# Mean nearest-neighbour distance and density computed for a set of crystals of space group P6_3/m

The mean nearest-neighbour distance and density of 13 crystals of space group P6_3/m were computed at the SevenNet-0 level with SevenNet. The table below collects the results. The column for mean atomic mass was derived from the chemical formula, not calculated.

<table>
<tr><th>crystal</th><th>mean atomic mass (u)</th><th>mean nearest-neighbour distance (Å)</th><th>density (g/cm³)</th></tr>
<tr><td>Nb3Te4</td><td>112.7</td><td>2.817</td><td>7.1</td></tr>
<tr><td>LaBr3</td><td>94.7</td><td>3.107</td><td>4.9</td></tr>
<tr><td>Si3Sb4</td><td>81.6</td><td>2.639</td><td>4.2</td></tr>
<tr><td>NaMo3Se3</td><td>78.3</td><td>2.725</td><td>6.0</td></tr>
<tr><td>Ge3As4</td><td>73.9</td><td>2.530</td><td>4.7</td></tr>
<tr><td>LaCl3</td><td>61.3</td><td>2.952</td><td>3.7</td></tr>
<tr><td>Nb3S4</td><td>58.1</td><td>2.488</td><td>4.9</td></tr>
<tr><td>Ge3N4</td><td>39.1</td><td>1.852</td><td>5.1</td></tr>
<tr><td>Ga3NO3</td><td>38.7</td><td>1.873</td><td>4.8</td></tr>
<tr><td>SiSb2O7</td><td>38.4</td><td>1.832</td><td>4.2</td></tr>
<tr><td>Ca3FeN3</td><td>31.2</td><td>2.061</td><td>3.2</td></tr>
<tr><td>SiAs2O7</td><td>29.0</td><td>1.718</td><td>3.6</td></tr>
<tr><td>Sc2P3H3O9</td><td>19.4</td><td>1.550</td><td>2.2</td></tr>
</table>

- Crystals with a higher density mostly had a higher mean atomic mass as well.
- Ge3N4 and Si3Sb4 did not follow this tendency. Ge3N4 had the higher density of the two (5.1 g/cm³ against 4.2 g/cm³), but its mean atomic mass of 39.1 u was lower than the 81.6 u of Si3Sb4.
- Its volume per atom of 32.06 Å³, against 12.72 Å³ for Ge3N4, made Si3Sb4 the less dense crystal even though its atoms were heavier.
- At 7.1 g/cm³, Nb3Te4 showed the highest density of the table. Sc2P3H3O9 showed the lowest density, at 2.2 g/cm³.